A table of lattice parameter a, bulk modulus and density for crystals of space group Pm-3m that contain nitrogen

Using UPET with PET-OMAD-S, the lattice parameter a, bulk modulus and density were calculated for 10 crystals of space group Pm-3m that contain nitrogen. The table below shows what came out.

```
crystal,a (Å),bulk modulus (GPa),density (g/cm³)
HfTa3CN3,4.416,305,15.0
Nb3InN4,4.453,237,8.5
Zr3InN4,4.589,220,7.6
ScZr3N4,4.527,237,6.7
ZrTi3N4,4.312,252,6.0
Sc3NbN4,4.416,230,5.5
Ti4C3N,4.268,262,5.2
Sc4Se3N,5.204,103,5.1
YAl3N4,4.349,210,4.6
Ca3SbN,4.802,60,3.8
```

In this table, a higher bulk modulus mostly comes with a higher density. We should read this as a tendency, since not every pair of crystals follows it. We can see an exception when we compare Ti4C3N with Zr3InN4. Ti4C3N has the higher bulk modulus (262 GPa against 220 GPa), and yet its density of 5.2 g/cm³ is lower than the 7.6 g/cm³ of Zr3InN4. The density spans a range from 3.8 g/cm³ for Ca3SbN up to 15.0 g/cm³ for HfTa3CN3. These are the lowest and highest values in the table.